**Table of mean nearest-neighbour distance, formation energy and minimum direct gap for crystals of three elements**

The 9 crystals of three elements in this table are compared by mean nearest-neighbour distance, formation energy and minimum direct gap. The calculations used PBE and were run in GPAW.

| crystal | structure | mean nearest-neighbour distance (Å) | formation energy (eV/atom) | minimum direct gap (eV) |
|---|---|---|---|---|
| KAgBr2 | P4/mmm | 3.2711 | -0.95 | 0.846 |
| Mn2BiCl | P-6m2 | 2.8415 | 0.16 | 0.288 |
| NaLiCl2 | P4/mmm | 2.7258 | -1.82 | 5.432 |
| BaCaO2 | P-6m2 | 2.5634 | -2.53 | 2.922 |
| LuOF | R-3m | 2.2950 | -3.74 | 5.019 |
| Y2Zr2O7 | Fd-3m | 2.1385 | -3.49 | 2.943 |
| Si4GeC5 | Imm2 | 1.9042 | -0.12 | 1.383 |
| GeSiC2 | R3m | 1.7775 | 0.30 | 2.019 |
| Si3SnO8 | C2 | 1.6657 | -2.34 | 3.464 |

With some exceptions, the crystals with higher formation energies are those with smaller minimum direct gaps. Compare NaLiCl2 (formation energy -1.82 eV/atom, minimum direct gap 5.432 eV) with Y2Zr2O7 (formation energy -3.49 eV/atom, minimum direct gap 2.943 eV). The formation energy is higher for NaLiCl2, but the minimum direct gap is larger, contrary to the tendency. The formation energy ranges from -3.74 eV/atom for LuOF to 0.30 eV/atom for GeSiC2. The mean formation energy is -3.02 eV/atom for the 4 crystals that contain oxygen and -0.49 eV/atom for all others.